### Calculated density, effective electron mass and minimum direct gap of crystals of space group I-42d

For 6 crystals of space group I-42d, the density, effective electron mass and minimum direct gap were calculated with LDA using GPAW, and the results are given in the table.

| crystal | density (g/cm³) | electron mass (mₑ) | minimum direct gap (eV) |
|---|---|---|---|
| LiAlTe2 | 4.2 | 0.373 | 2.177 |
| LiGaTe2 | 4.9 | 0.468 | 1.812 |
| LiInTe2 | 5.0 | 0.187 | 1.498 |
| NaGaTe2 | 4.6 | 0.176 | 1.469 |
| SnS2 | 4.1 | 0.213 | 1.418 |
| GaCuS2 | 4.6 | 0.122 | 0.822 |

A broad positive relation between minimum direct gap and effective electron mass is seen: the crystals with a larger minimum direct gap mostly show a larger effective electron mass. One deviation is seen for LiAlTe2 compared with LiGaTe2: the minimum direct gap is larger for LiAlTe2 (2.177 eV) than for LiGaTe2 (1.812 eV), whereas the effective electron mass of LiAlTe2 (0.373 mₑ) is smaller than that of LiGaTe2 (0.468 mₑ). The 3 crystals that contain lithium have a mean minimum direct gap of 1.829 eV, compared with 1.236 eV for the remaining crystals.